For 12 crystals that contain silicon, the minimum direct gaps given here were calculated with LAK, using VASP 6.6.1. All structures used here were previously relaxed with PBE. While the other quantities are calculated, the mean atomic mass is fixed by the chemical formula.

```
crystal,structure,minimum direct gap (eV),mean atomic mass (u)
SiGe3,P3m1,0.6,61.49
Hf3Si3N8,R-3m,0.4,52.27
SnSiO4,C222_1,3.5,35.13
HfTiSi2O8,I-4m2,3.1,34.21
Ge2SiN4,I-42d,3.4,32.77
ZrSi2N4,I-42d,3.8,29.06
SiGeO4,Pnc2,4.0,27.45
TiSiC2,P3m1,1.8,24.99
Si4GeC5,I-4m2,2.4,24.50
Si3N4,I-43d,5.3,20.04
LiSi2N3,Cmc2_1,6.6,17.52
Li4SiCO6,C2,4.4,13.65
```

The largest minimum direct gap in the table belongs to LiSi2N3 (6.6 eV), the smallest to Hf3Si3N8 (0.4 eV). A tendency can be seen for the mean atomic mass to be lower in those crystals whose minimum direct gap is larger. One departure from this pattern concerns SnSiO4 and TiSiC2. The minimum direct gap of SnSiO4 is larger (3.5 eV against 1.8 eV), while its mean atomic mass is higher (35.13 u against 24.99 u).